### Table of density and volume per atom for crystals that contain niobium

I used UPET with PET-OMat-S to calculate the density and volume per atom of 18 crystals that contain niobium. The table collects the results.

\begin{tabular}{lrrr}
\hline
crystal & structure & density (g/cm³) & volume per atom (Å³) \\
\hline
TiNbMo2O10 & P4mm & 4.009 & 14.6 \\
NbCoMo2O10 & P4mm & 4.092 & 14.6 \\
TaNbS5 & Amm2 & 4.125 & 25.0 \\
KNbO3 & P4mm & 4.355 & 13.7 \\
NbCr3O8 & Pm & 4.430 & 11.8 \\
BaSr2Nb3O9 & P4/mmm & 5.863 & 13.9 \\
NbCr5C6 & Pmmm & 6.482 & 9.1 \\
Nb4V2C3N3 & P3m1 & 7.245 & 10.5 \\
NbW2MoSi8 & Cmmm & 7.768 & 13.9 \\
Nb5Te4 & I4/m & 7.933 & 22.7 \\
Hf2NbGaO8 & I-4 & 8.150 & 11.0 \\
TiNbMo2 & C2/m & 8.392 & 16.5 \\
TiNb2Mo3 & P4/mmm & 8.707 & 16.6 \\
HfTiNbN3 & I4mm & 9.160 & 10.9 \\
NbCr2WN2 & P4mm & 10.246 & 11.0 \\
TaNbRu2 & P2/m & 12.276 & 16.1 \\
TaNbIr4Mo2Si4 & Pm & 12.690 & 14.7 \\
TaNbW2 & Pm & 15.586 & 17.1 \\
\hline
\end{tabular}

- Of the crystals listed, TaNbS5 has the largest volume per atom (25.0 Å³) and NbCr5C6 the smallest volume per atom (9.1 Å³).
- In these data the density shows no clear dependence on the volume per atom.
- For reference, density equals mean atomic mass divided by volume per atom. If the mass is given in u and the volume in Å³, a factor of 1.6605 converts the result to g/cm³.
- For the crystals that contain chromium, 3 in all, the volume per atom averages 10.6 Å³, while the others average 15.5 Å³.
- The crystals NbCoMo2O10 and TaNbIr4Mo2Si4 have nearly the same volume per atom (14.6 Å³ and 14.7 Å³), but their density differs clearly: 4.092 g/cm³ against 12.690 g/cm³.